The unnamed code was used with PBEsol to calculate maximum atomic spin moment and density of states near the Fermi level. The calculations cover 12 crystals that contain nickel. The table below gives the results. Structure relaxation was done in a separate step with PBE. The mean atomic mass is not a calculated result. It follows directly from the chemical formula.

| crystal | structure | max. spin moment of an atom (μB) | mean atomic mass (u) | DOS within 0.2 eV of the Fermi level (states/eV per atom) |
|---|---|---|---|---|
| Ni3Ir | R-3m | 0.70 | 92 | 1.80 |
| Ni2Cu5 | R-3m | 0.22 | 62 | 0.59 |
| Ni2Cu | I4/mmm | 0.49 | 60 | 1.46 |
| MnCo2Ni | Pmm2 | 2.22 | 58 | 1.52 |
| FeCoNi | I4mm | 2.73 | 58 | 1.31 |
| Fe2CoNi | Cm | 2.59 | 57 | 0.92 |
| Fe4Ni3 | R-3m | 2.57 | 57 | 0.94 |
| Fe2Ni | I4/mmm | 2.54 | 57 | 0.82 |
| MnFeNi | I4mm | 2.22 | 56 | 1.43 |
| CoNiPd2O4 | C2/m | 0.60 | 49 | 0.48 |
| MnNiPd2O4 | C2/m | 2.48 | 49 | 0.51 |
| MgNiPd2O4 | C2/m | 0.00 | 45 | 0.33 |

In this table, the maximum atomic spin moment and the density of states near the Fermi level show no clear relation. The largest maximum atomic spin moment in the table is that of FeCoNi, 2.73 μB. The smallest is that of MgNiPd2O4, 0.00 μB. Averaged over the 5 crystals that contain iron, the maximum atomic spin moment is 2.53 μB. Averaged over the others, it is 0.96 μB.